## Crystals that contain lead: band gap, formation energy and volume per atom

We calculate the band gap, formation energy and volume per atom of 10 crystals that contain lead with PBEsol, running the unnamed code, and collect the results in this table. Unlike the other columns, the mean atomic mass follows from the formula rather than from the calculations.

| crystal | structure | band gap (eV) | formation energy (eV/atom) | volume per atom (Å³) | mean atomic mass (u) |
|---|---|---|---|---|---|
| KLi3PbO4 | P-1 | 1.646 | -1.5751 | 12.29 | 37 |
| Al2PbO4 | Ama2 | 3.922 | -2.4983 | 14.18 | 46 |
| CaZr2PbO6 | I-42m | 3.285 | -2.9197 | 13.41 | 53 |
| Sr4SnPbO8 | C2/m | 2.072 | -2.2767 | 15.37 | 57 |
| SrCu4PbO4 | I-4m2 | 1.325 | -1.0179 | 14.48 | 61 |
| Mn2GaCo4Pb | R-3m | 0.000 | 0.0286 | 12.38 | 78 |
| LiGePb | P6_3/mmc | 0.000 | -0.0548 | 22.03 | 96 |
| Ca3La3CdPb | R-3m | 0.000 | -0.2240 | 31.27 | 107 |
| LaScPb | I4/mmm | 0.000 | -0.5213 | 29.19 | 130 |
| Gd2MnCoPb2 | P-4m2 | 0.000 | -0.1711 | 22.63 | 140 |

Crystals with a higher formation energy mostly have a smaller band gap. Al2PbO4 breaks the pattern relative to CaZr2PbO6. Its formation energy is higher (-2.4983 eV/atom against -2.9197 eV/atom), while its band gap is larger (3.922 eV against 3.285 eV). Averaged over the 5 crystals that contain oxygen, the band gap comes to 2.450 eV. The other crystals give a mean of 0.000 eV.